In the table that follows, 6 crystals that contain gallium are listed together with their minimum direct gap, maximum zone-centre phonon frequency without LO shift and density, as calculated with HSE06+D3(BJ) in the unnamed code.

| crystal | minimum direct gap (eV) | max. phonon at Γ, no LO shift (cm⁻¹) | density (g/cm³) |
|---|---|---|---|
| GaS (C2/m) | 2.68 | 387.3 | 4.04 |
| GaInS3 (Cmc2_1) | 2.99 | 406.8 | 4.34 |
| GaInSeS2 (Cmc2_1) | 2.62 | 400.5 | 4.85 |
| GaSe (C2/m) | 2.10 | 321.2 | 5.24 |
| Ga4Te3Se (Pm) | 1.04 | 301.3 | 5.59 |
| GaInO3 (Cmc2_1) | 3.49 | 742.5 | 6.33 |

- As a rule, though not without exceptions, the crystals with the larger minimum direct gaps are also those with the higher maximum zone-centre phonon frequencies without LO shift.
- An exception is provided by GaS and GaInSeS2. The minimum direct gap is larger for GaS, at 2.68 eV compared with 2.62 eV, yet the maximum zone-centre phonon frequency without LO shift of GaS is lower, at 387.3 cm⁻¹ compared with 400.5 cm⁻¹.
- Averaged over the 3 crystals that contain selenium, the minimum direct gap amounts to 1.92 eV. For the rest of the table the corresponding mean is 3.05 eV.
- At one end of the range lies GaInO3, with a minimum direct gap of 3.49 eV, and at the other end lies Ga4Te3Se, with a minimum direct gap of 1.04 eV.